**Results for films with (010) faces: mean nearest-neighbour distance and surface energy**

With the unnamed code, the mean nearest-neighbour distance and surface energy were computed at the PBEsol level for 12 films with (010) faces, which are collected in the following table.

```
crystal          crystal structure    film  mean nearest-neighbour distance (Å)  surface energy (J/m²)
CN(010)                       Pnnm  10.6 Å                                 1.41                  2.107
ScAlN2(010)                 Pna2_1   3.4 Å                                 1.85                  1.715
YWO4(010)                     Cmmm   3.4 Å                                 2.02                  1.009
Ti3NbCN3(010)                   Cm   7.5 Å                                 2.03                  3.116
TiNb2N3(010)                  Cmcm   7.6 Å                                 2.11                  2.412
PdS2(010)                     Pbca   8.4 Å                                 2.15                  0.637
CaF2(010)                     Pnma   8.9 Å                                 2.24                  0.646
Si4Ge6SnPb(010)                 Cm   6.1 Å                                 2.47                  1.003
W2MoSi5Ge(010)                  Cm   4.6 Å                                 2.51                  2.315
Ta2As3P(010)                    Cm   8.3 Å                                 2.52                  1.956
Al2Ru(010)                    Fddd  12.0 Å                                 2.55                  2.632
TaW(010)                      P2/m  11.3 Å                                 2.71                  3.092
```

In this table, the mean nearest-neighbour distance does not follow the surface energy in any clear way.